Oxygen vacancies in crystals that contain oxygen: maximum shift of a host atom, outward shift of the neighbours and gap between filled and empty levels

The table covers 10 oxygen vacancies in crystals that contain oxygen. Their maximum shift of a host atom, outward shift of the neighbours and gap between filled and empty levels were obtained from calculations with PBEsol in VASP.

| crystal | crystal structure | defect | max. shift of a host atom (Å) | mean outward shift of neighbours (Å) | gap between filled and empty levels (eV) |
|---|---|---|---|---|---|
| Li2Si2O5 | Ccc2 | O vacancy (3-fold site), cell of 35 atoms | 0.376 | −0.223 | 4.89 |
| LiAlO2 | R-3m | O vacancy, cell of 27 atoms | 0.054 | 0.009 | 4.10 |
| Y2Si2O7 | C2/m | O vacancy (site 1 of 3), cell of 32 atoms | 0.631 | −0.044 | 3.07 |
| SiGeSnO6 | P1 | O vacancy (site 1 of 6), cell of 26 atoms | 0.491 | −0.185 | 2.87 |
| YScSi2O7 | C2 | O vacancy (site 1 of 4), cell of 32 atoms | 0.359 | −0.114 | 2.81 |
| Mg2ZnO3 | I4/mmm | O vacancy (next to 5 Mg and 1 Zn), +0.75% biaxial strain in the (001) plane, cell of 29 atoms | 0.433 | −0.013 | 2.16 |
| ZnGa4CdO8 | F-43m | O vacancy (next to 1 Cd and 3 Ga), cell of 27 atoms | 0.596 | −0.133 | 0.94 |
| GeSn3O8 | Immm | O vacancy (site 3 of 3), cell of 23 atoms | 0.176 | −0.027 | 0.88 |
| LiScO2 | I4_1/amd | O vacancy, cell of 31 atoms | 0.104 | 0.041 | 0.67 |
| ZrHfTeO3 | – | O vacancy (site 3 of 3), sheet, cell of 23 atoms | 0.043 | 0.002 | 0.37 |

A larger outward shift of the neighbours mostly goes with a smaller maximum shift of a host atom. The O vacancy in Y2Si2O7 has a larger outward shift of the neighbours than the O vacancy in Li2Si2O5, −0.044 Å against −0.223 Å, but a larger maximum shift of a host atom, 0.631 Å against 0.376 Å. This runs against the trend.

Likewise, the O vacancy in Mg2ZnO3 has a larger outward shift of the neighbours than the O vacancy in YScSi2O7 (−0.013 Å vs. −0.114 Å) but the larger maximum shift of a host atom of the two (0.433 Å vs. 0.359 Å). Of all entries, the maximum shift of a host atom is largest for the O vacancy in Y2Si2O7, at 0.631 Å, and smallest for the O vacancy in ZrHfTeO3, at 0.043 Å. The mean maximum shift of a host atom is 0.464 Å for the 4 crystals that contain silicon and 0.234 Å for all others.